# Films with (100) faces: surface energy and work function

The table covers 8 films with (100) faces. For each one it lists the surface energy and work function, as calculated in Quantum ESPRESSO with PBEsol.

| crystal | crystal structure | film | surface energy (J/m²) | work function (eV) |
|---|---|---|---|---|
| Ru2SiGe(100) | P2_1 | 9.5 Å | 2.065 | 4.674 |
| WP2(100) | C2/m | 7.4 Å | 1.813 | 4.751 |
| Ni3Sn(100) | Pmmn | 8.4 Å | 1.680 | 4.842 |
| ZrSiTe(100) | P4/nmm | 20.4 Å | 1.565 | 4.298 |
| ZrTa2Ga9(100) | C2/m | 13.8 Å | 1.421 | 4.297 |
| Al2Cu(100) | C2/m | 8.0 Å | 1.226 | 4.158 |
| Ba3Ge2(100) | P4_32_12 | 9.4 Å | 0.607 | 2.308 |
| InSb(100) | Imm2 | 16.8 Å | 0.428 | 4.236 |

In most cases, going to a crystal with a higher surface energy also brings a larger work function. Ru2SiGe(100) and Ni3Sn(100) run against this: Ru2SiGe(100) has the higher surface energy (2.065 J/m² against 1.680 J/m²), yet its work function is smaller (4.674 eV against 4.842 eV). The work function runs from 2.308 eV for Ba3Ge2(100) up to 4.842 eV for Ni3Sn(100).